Crystals that contain gallium and their transverse speed of sound, elastic constant C12, minimum direct gap and mean nearest-neighbour distance

I calculated the transverse speed of sound, elastic constant C12, minimum direct gap and mean nearest-neighbour distance of 8 crystals that contain gallium with PBE+D3(BJ), running VASP, and set out the values in the table below.

| crystal | transverse speed of sound (km/s) | C12 (GPa) | minimum direct gap (eV) | mean nearest-neighbour distance (Å) |
|---|---|---|---|---|
| Cs2NaGaF6 (Fm-3m) | 2.038 | 30.43 | 6.0 | 2.228 |
| Cs2GaTlF6 (Fm-3m) | 1.573 | 21.42 | 5.2 | 2.283 |
| GaN (wurtzite) | 4.179 | 120.41 | 1.9 | 1.954 |
| GaP (zinc blende) | 3.574 | 58.66 | 1.9 | 2.358 |
| GaN (zinc blende) | 4.152 | 138.26 | 1.7 | 1.956 |
| GaBP2 (R3m) | 4.638 | 47.60 | 1.2 | 2.066 |
| GaAs (zinc blende) | 2.831 | 48.01 | 0.4 | 2.460 |
| GaAs (wurtzite) | 2.825 | 44.72 | 0.4 | 2.457 |

- By and large, elastic constant C12 and transverse speed of sound move in the same direction in this table.
- I note an exception in GaP and GaBP2. Although GaP has a higher elastic constant C12 (58.66 GPa) than GaBP2 (47.60 GPa), its transverse speed of sound of 3.574 km/s is lower than the 4.638 km/s found for GaBP2.
- Along GaN (zinc blende) 138.26 GPa, GaP 58.66 GPa, GaAs (zinc blende) 48.01 GPa, with one element replaced by the next one down its group each time, the elastic constant C12 decreases without interruption.